## Calculated density and mean nearest-neighbour distance of crystals that contain oxygen

The density and mean nearest-neighbour distance in this table belong to 6 crystals that contain oxygen and result from calculations with PBEsol+SOC in VASP. The column with the mean atomic mass follows from the formula and does not depend on the calculations.

| crystal | density (g/cm³) | mean atomic mass (u) | mean nearest-neighbour distance (Å) |
|---|---|---|---|
| HfO2 (P4_2/nmc) | 10.8 | 70.2 | 2.056 |
| RbTaO3 (cubic perovskite) | 8.0 | 62.9 | 2.181 |
| AlAgO2 (P6_3/mmc) | 6.3 | 41.7 | 1.962 |
| BaSrZr2O6 (P4/mmm) | 5.8 | 50.3 | 2.250 |
| SnO2 (Fd-3m) | 2.9 | 50.2 | 1.914 |
| SiO2 (Fd-3m) | 1.9 | 20.0 | 1.610 |

Sort the table by mean nearest-neighbour distance, and the mean atomic mass mostly increases along with it. BaSrZr2O6 and HfO2 go against the tendency. The mean nearest-neighbour distance of BaSrZr2O6 is larger (2.250 Å, compared with 2.056 Å), and still its mean atomic mass is lower: 50.3 u compared with 70.2 u.